# Calculated band gap, volume per atom and density for crystals of space group P4_2/mnm

For 11 crystals of space group P4_2/mnm, band gap, volume per atom and density were computed at the PBE level with the unnamed code, as listed below. The mean atomic mass is derived from the composition alone, not from the calculations.

| crystal | band gap (eV) | mean atomic mass (u) | volume per atom (Å³) | density (g/cm³) |
|---|---|---|---|---|
| GaAs | 0.2 | 72.3 | 25.1 | 4.79 |
| Si2Ge3 | 0.0 | 54.8 | 24.9 | 3.65 |
| ZrS2 | 0.5 | 51.8 | 23.4 | 3.67 |
| PtS2 | 0.0 | 86.4 | 18.9 | 7.58 |
| CoPdO2 | 0.0 | 49.3 | 16.4 | 5.00 |
| Mg2O | 0.0 | 21.5 | 14.3 | 2.50 |
| Al3BN2 | 0.0 | 20.0 | 13.2 | 2.51 |
| GaN | 1.7 | 41.9 | 12.3 | 5.65 |
| SiC | 2.2 | 20.0 | 11.0 | 3.04 |
| SiO2 | 5.0 | 20.0 | 8.1 | 4.13 |
| Be | 0.0 | 9.0 | 8.0 | 1.87 |

Crystals with a higher density mostly have a higher mean atomic mass as well. Compare GaN with Si2Ge3: density 5.65 g/cm³ and 3.65 g/cm³, mean atomic mass 41.9 u and 54.8 u. Here the higher density comes with the lower mean atomic mass.

Si2Ge3 has the heavier atoms but is the less dense of the two. Its atoms take up more room: 24.9 Å³ per atom against 12.3 Å³ for GaN. Density is mean atomic mass over volume per atom, so the larger volume outweighs the extra mass. The density is highest for PtS2 at 7.58 g/cm³ and lowest for Be at 1.87 g/cm³. The band gaps here come from PBE, which usually gives values smaller than those measured.